**Calculated minimum direct gaps for crystals that contain magnesium**

FLEUR MaX-R8.1 was used with LDA to calculate minimum direct gaps. The calculations cover 6 crystals that contain magnesium. The table below gives the results. The calculations start from structures that had already been relaxed with HSE06+D3. The chemical formula alone gives the mean atomic mass. It is listed for reference, not as a calculated result.

| crystal | mean atomic mass (u) | minimum direct gap (eV) |
|---|---|---|
| MgCl2 (R-3m) | 31.7 | 5.254 |
| Mg2Al2Te2S3 (P-3m1) | 50.4 | 2.692 |
| Mg2Sc2Te2S3 (P-3m1) | 54.4 | 1.784 |
| Mg2In2Te2S3 (P-3m1) | 70.0 | 1.317 |
| Mg2Al2Se5 (P-3m1) | 55.3 | 1.101 |
| MgAl2Se4 (R-3m) | 56.3 | 1.003 |

For MgCl2, the minimum direct gap is 5.254 eV. No other crystal in the table reaches this value. At the other end, MgAl2Se4 has the smallest minimum direct gap, 1.003 eV. As a rule, the mean atomic mass is lower in crystals whose minimum direct gap is larger. The tendency does not hold for every pair. For Mg2In2Te2S3, the minimum direct gap is larger than for Mg2Al2Se5 (1.317 eV and 1.101 eV), but the mean atomic mass is higher (70.0 u and 55.3 u).